# Titanium-doped crystals that contain nitrogen: distance to the site's neighbours and change in volume per atom

For 16 titanium-doped crystals that contain nitrogen, we calculated the distance to the site's neighbours and change in volume per atom. The calculations used MACE-MPA-0 and were carried out in MACE.

| crystal | crystal structure | defect | mean distance to neighbours (Å) | change in volume (%) |
|---|---|---|---|---|
| BN | wurtzite | Ti-doped, cell of 48 atoms | 1.841 | 3.89 |
| SiN2 | Pa-3 | Ti-doped, cell of 48 atoms | 2.021 | 1.38 |
| WMoN2 | P3m1 | Ti-doped, cell of 36 atoms | 1.970 | −0.22 |
| TaNbN2 | Cmc2_1 | Ti-doped, cell of 32 atoms | 2.216 | −0.59 |
| Hf5Si3N | P6_3/mcm | Ti-doped, cell of 36 atoms | 2.697 | −0.66 |
| Hf3TaNb2N6 | P3m1 | Ti-doped, cell of 48 atoms | 2.214 | −0.72 |
| NbN | NiAs type | Ti-doped, cell of 36 atoms | 2.191 | −0.75 |
| YSc2InN4 | P4mm | Ti-doped, cell of 32 atoms | 2.229 | −0.84 |
| HfN | rock salt | Ti-doped, cell of 32 atoms | 2.247 | −0.88 |
| ScInN2 | P4/mmm | Ti-doped, cell of 32 atoms | 2.216 | −0.97 |
| Hf5N5O2 | C2/m | Ti-doped, cell of 36 atoms | 2.116 | −1.02 |
| ZrN | rock salt | Ti-doped, cell of 32 atoms | 2.236 | −1.20 |
| Sc2InN3 | Immm | Ti-doped, cell of 30 atoms | 2.182 | −1.21 |
| Sc2GaN3 | C2/m | Ti-doped, cell of 24 atoms | 2.150 | −1.44 |
| GaIn5N6 | P3m1 | Ti-doped, cell of 36 atoms | 1.968 | −1.48 |
| Sc3In2N5 | C2/m | Ti-doped, cell of 30 atoms | 2.197 | −2.06 |

For this set of crystals, the change in volume per atom does not track the distance to the site's neighbours. Of all the crystals here, Ti-doped BN has the largest change in volume per atom, at 3.89 %. Ti-doped Sc3In2N5 has the smallest, at −2.06 %.